Table of density of states near the Fermi level and work function for films that contain carbon

This table holds density of states near the Fermi level and work function for 9 films that contain carbon. The values come from vdW-DF-C09 calculations in SIESTA. Structure relaxation was done separately, with PBE.

| crystal | crystal structure | film | DOS within 0.2 eV of the Fermi level (states/eV per atom) | work function (eV) |
|---|---|---|---|---|
| Ta4NbC5(100) | C2/m | 9.1 Å | 0.292 | 4.05 |
| MoSi3C4(11-20) | P3m1 | 4.7 Å | 0.303 | 4.84 |
| Hf3TiC2N2(110) | P4mm | 4.5 Å | 0.310 | 2.72 |
| Sc2BC2(110) | – | 9 Å, Sc at the surface | 0.314 | 3.30 |
| ScGaBC2(110) | – | 9 Å, Ga at the surface | 0.347 | 4.98 |
| LiScBC2(110) | – | 9 Å, Li at the surface | 0.366 | 4.77 |
| Ta2VC3(10-10) | P-3m1 | 5.4 Å | 0.395 | 4.08 |
| ScBeBC2(110) | – | 9 Å, Be at the surface | 0.434 | 5.62 |
| Nb2CN(11-20) | P3m1 | 6.6 Å | 0.571 | 3.65 |

The work function ranges from 2.72 eV for Hf3TiC2N2(110) to 5.62 eV for ScBeBC2(110). Knowing the density of states near the Fermi level of a crystal in this table says little about its work function. The 4 crystals that contain boron have a mean work function of 4.67 eV, the others one of 3.87 eV.